Calculated maximum atomic spin moment and gap between filled and empty levels for nitrogen-doped crystals that contain oxygen

Calculations with HSE06 in the unnamed plane-wave code gave the maximum atomic spin moment and gap between filled and empty levels of the 7 nitrogen-doped crystals that contain oxygen listed here. The geometries had been relaxed with a different method, PBE, prior to these calculations.

| crystal | crystal structure | defect | max. spin moment of an atom (μB) | gap between filled and empty levels (eV) |
|---|---|---|---|---|
| GaInCu2O4 | P-6m2 | N-doped, cell of 48 atoms | 0.32 | 0.000 |
| InGaZnO4 | R3m | N-doped, cell of 28 atoms | 0.57 | 0.000 |
| RbNaH2O2 | Pm | N-doped, +1% biaxial strain in the (001) plane, cell of 36 atoms | 0.23 | 2.912 |
| TiSi2O6 | C2 | N-doped, cell of 36 atoms | 0.55 | 2.481 |
| LaGd3O6 | Pm | N-doped, cell of 30 atoms | 6.87 | 2.341 |
| La2LuYO6 | Pm | N-doped, cell of 40 atoms | 0.75 | 2.317 |
| NbBiO4 | Pnna | N-doped, cell of 48 atoms | 0.65 | 2.183 |

Comparing maximum atomic spin moment with gap between filled and empty levels for these crystals gave no clear tendency in either direction.